Crystals of two elements: density and volume per atom

The 15 crystals of two elements in the table below were treated with PBE in the unnamed code, and their calculated density and volume per atom are listed. Mean atomic masses were computed from the chemical formulae and do not depend on the calculations.

```
crystal,density (g/cm³),volume per atom (Å³),mean atomic mass (u)
CsRe2 (I4_1/amd),10.39,26.92,168.4
PtSe2 (I4/mcm),10.00,19.54,117.7
ZnPb2 (P6/mmm),9.31,28.51,159.9
WS (Cmcm),9.05,19.80,108.0
AlNi5 (P-3m1),7.78,11.40,53.4
GaCd (rock salt),6.35,23.80,91.1
ZrO (P6_3mc),5.70,15.61,53.6
Cd3N2 (P6/mmm),4.17,29.06,73.0
BN (NiAs type),3.79,5.44,12.4
Ba2Be (antifluorite),3.73,42.13,94.6
Mg3Se (Immm),2.41,26.16,38.0
TiC2 (P4/mmm),2.28,17.48,24.0
Na2Ga (I4_1/amd),2.24,28.58,38.6
Na2Zr (antifluorite),2.11,35.94,45.7
Mg3B2 (I4/mmm),1.74,18.08,18.9
```

The highest density in the table is that of CsRe2 (10.39 g/cm³), and the lowest is that of Mg3B2 (1.74 g/cm³). In general, the mean atomic mass tends to be higher where the density is higher.

This tendency is not without exceptions. BN has a higher density than Na2Zr (3.79 g/cm³ against 2.11 g/cm³), yet its mean atomic mass is lower (12.4 u against 45.7 u). The lower density of Na2Zr compared with BN, despite its heavier atoms, is explained by its volume per atom: 35.94 Å³ as opposed to 5.44 Å³. BN and Ba2Be are almost indistinguishable in density (3.79 g/cm³ against 3.73 g/cm³), yet their mean atomic mass differs substantially, being 12.4 u for BN and 94.6 u for Ba2Be. The densities reported here are likely to be slightly low, since PBE usually gives volumes slightly larger than measured.